The table lists the net spin moment per atom, formation energy and density of states near the Fermi level of 9 crystals that contain barium, calculated with PBEsol in GPAW. The mean atomic mass in the table is taken from the chemical formula, not from the calculations. The results do not indicate which of these crystals can actually be made. Some of them have so far only been proposed on paper.

| crystal | structure | net moment per atom (μB) | formation energy (eV/atom) | mean atomic mass (u) | DOS within 0.2 eV of the Fermi level (states/eV per atom) |
|---|---|---|---|---|---|
| BaNbMnBi2 | I-4m2 | 0.4 | −0.1098 | 140.63 | 0.5 |
| BaTiGa4 | P6/mmm | 0.2 | −0.3183 | 77.35 | 0.9 |
| BaCoSeO | Cmcm | 0.7 | −1.3832 | 72.81 | 0.6 |
| Ba2RuPbO6 | P4/mmm | 0.3 | −1.7598 | 67.89 | 0.2 |
| Ba2TiMoS6 | P-3m1 | 0.0 | −1.5037 | 61.08 | 0.4 |
| BaHfFe2O6 | R32 | 0.6 | −2.0388 | 52.35 | 0.4 |
| BaSrRu2O6 | P4/mmm | 0.3 | −1.8403 | 52.31 | 0.5 |
| BaCo3O4 | Cmmm | 0.5 | −1.1815 | 47.27 | 1.0 |
| BaYCrCuO5 | P4mm | 0.3 | −2.3326 | 46.86 | 0.3 |

In most cases, a higher density of states near the Fermi level goes with a higher formation energy. The tendency does not hold for BaHfFe2O6 and Ba2RuPbO6. The density of states near the Fermi level of BaHfFe2O6 is higher, 0.4 states/eV per atom against 0.2 states/eV per atom, but its formation energy, −2.0388 eV/atom, is lower than that of Ba2RuPbO6, −1.7598 eV/atom. The density of states near the Fermi level ranges from 0.2 states/eV per atom for Ba2RuPbO6 to 1.0 states/eV per atom for BaCo3O4.